### Density and minimum optical phonon frequency in crystals that contain oxygen

With MACE-MPA-0+D3(BJ) in MACE, we calculate the density and minimum optical phonon frequency of 11 crystals that contain oxygen and list them below.

| crystal | structure | density (g/cm³) | min. optical phonon at Γ (cm⁻¹) |
|---|---|---|---|
| BaCaHf2O6 | I-42m | 7.610 | -104.2 |
| Y2TaNbO8 | P2 | 6.442 | 122.0 |
| LaScHf2O7 | C2 | 6.338 | 44.4 |
| SnSiO4 | P6_3mc | 2.563 | -140.8 |
| InCuP2O6 | C2 | 4.223 | -77.7 |
| Ba2ZrPbO6 | Fm-3m | 7.109 | -112.8 |
| LuNbO4 | P-4m2 | 8.304 | -137.6 |
| Li2HfTeO6 | R3 | 6.415 | 152.7 |
| SrTi2B2O7 | R32 | 2.775 | 33.7 |
| NbAuSe2O7 | Cmcm | 5.897 | -139.0 |
| SnPbO3 | Cmcm | 8.684 | 48.9 |

The minimum optical phonon frequency does not follow the density in any clear way across these crystals. The minimum optical phonon frequency is highest for Li2HfTeO6 and lowest for SnSiO4: 152.7 cm⁻¹ against -140.8 cm⁻¹. In this table, a negative frequency marks an imaginary mode. An imaginary mode tells us that the structure is not stable in this form.